# The density of states near the Fermi level and defect formation energy of point defects in crystals that contain carbon as calculated

This table holds calculated density of states near the Fermi level and defect formation energy for 16 point defects in crystals that contain carbon. I ran the calculations in VASP at the PBEsol level.

| crystal | crystal structure | defect | DOS within 0.4 eV of the Fermi level (states/eV per atom) | defect formation energy (eV) |
|---|---|---|---|---|
| Ta6CN2 | P312 | C-on-N antisite (site 1 of 2), cell of 27 atoms | 0.311 | 1.32 |
| HfTa4C5 | C2/m | N interstitial, cell of 31 atoms | 0.269 | 3.58 |
| Si4Ge4SnC | Cm | Si vacancy (site 4 of 4), cell of 29 atoms | 0.251 | 1.55 |
| Zr4Hf4C3N5 | Cm | Hf vacancy (site 4 of 4), cell of 31 atoms | 0.217 | 5.89 |
| Si5Ge2C3 | Imm2 | Ge-on-Si antisite (site 3 of 3), cell of 30 atoms | 0.157 | 0.70 |
| Hf4WC5 | R-3m | Hf vacancy (site 2 of 2), cell of 29 atoms | 0.378 | 9.64 |
| Si2GeC | P3m1 | Si-on-Ge antisite (site 1 of 2), cell of 32 atoms | 0.177 | −0.27 |
| Hf4Nb2C3N3 | Pm | N vacancy (site 1 of 3), cell of 23 atoms | 0.292 | 2.84 |
| HfTiCN | P4/mmm | N vacancy, cell of 31 atoms | 0.269 | 2.84 |
| TaSiC2 | P3m1 | Si vacancy, cell of 35 atoms | 0.331 | 3.70 |
| ScNbInC | P-6m2 | C vacancy, cell of 31 atoms | 0.478 | 2.88 |
| V2C | CdI2 type | V vacancy, +2.25% biaxial strain in the (0001) plane, cell of 26 atoms | 0.749 | 4.02 |
| Si4GeSnC4 | R3m | Ge-on-C antisite (site 3 of 4), cell of 30 atoms | 0.160 | 3.52 |
| ZrTa7C8 | I4/mmm | Ta vacancy (site 2 of 3), cell of 31 atoms | 0.277 | 4.63 |
| TiVCN | P4/mmm | N-on-C antisite, cell of 32 atoms | 0.497 | −1.59 |
| Ti4CN3 | P4/mmm | N-on-C antisite, cell of 32 atoms | 0.374 | −1.99 |

The density of states near the Fermi level of the V vacancy in V2C, 0.749 states/eV per atom, is the highest in the table, and that of the Ge-on-Si antisite in Si5Ge2C3, 0.157 states/eV per atom, is the lowest. Knowing the density of states near the Fermi level of a crystal in this table tells little about its defect formation energy. I split the table into the 4 crystals that contain germanium and the others. The mean density of states near the Fermi level is 0.186 states/eV per atom for the first group and 0.370 states/eV per atom for the second. All defects are treated as neutral. Their energies refer to exchange of atoms with the pure elements.